# Table of distance to the site's neighbours and change in volume per atom for point defects in crystals that contain sulfur

The data set covers 10 point defects in crystals that contain sulfur. For each crystal it gives distance to the site's neighbours and change in volume per atom, calculated with PBEsol using VASP 6.6.1.

```
crystal     crystal structure                      defect  mean distance to neighbours (Å)  change in volume (%)
Hg4Te3S                 I-42m   I-doped, cell of 32 atoms                             3.09                   3.5
SnPb3S4                P4/mmm                    12.5% Bi                             3.03                   4.0
Cd3Se2S                  P3m1                      25% Br                             2.87                   4.1
InAgSeS                   R3m  As-doped, cell of 28 atoms                             2.72                   0.6
Hg2TeS                   P3m1  Cd-doped, cell of 36 atoms                             2.70                  −0.1
ZnHgSeS                  P3m1  As-doped, cell of 36 atoms                             2.40                  −0.3
Zn2SeS                   P3m1  Al-doped, cell of 36 atoms                             2.37                   1.1
Co2NiS4                spinel                    12.5% As                             2.37                   1.2
Zn3CdHg2S6               P3m1   B-doped, cell of 36 atoms                             2.00                  −1.4
Zn3Cd2S5                  R3m   B-doped, cell of 30 atoms                             1.99                  −1.8
```

A larger change in volume per atom tends to go with a larger distance to the site's neighbours. Co2NiS4 with 12.5% As and Cd-doped Hg2TeS are one exception to this. The change in volume per atom of Co2NiS4 with 12.5% As is larger (1.2 % against −0.1 %). Its distance to the site's neighbours is smaller (2.37 Å against 2.70 Å). The change in volume per atom ranges from −1.8 % for B-doped Zn3Cd2S5 to 4.1 % for Cd3Se2S with 25% Br. For the 4 crystals that contain zinc, the change in volume per atom averages −0.6 %. For all others it averages 2.2 %.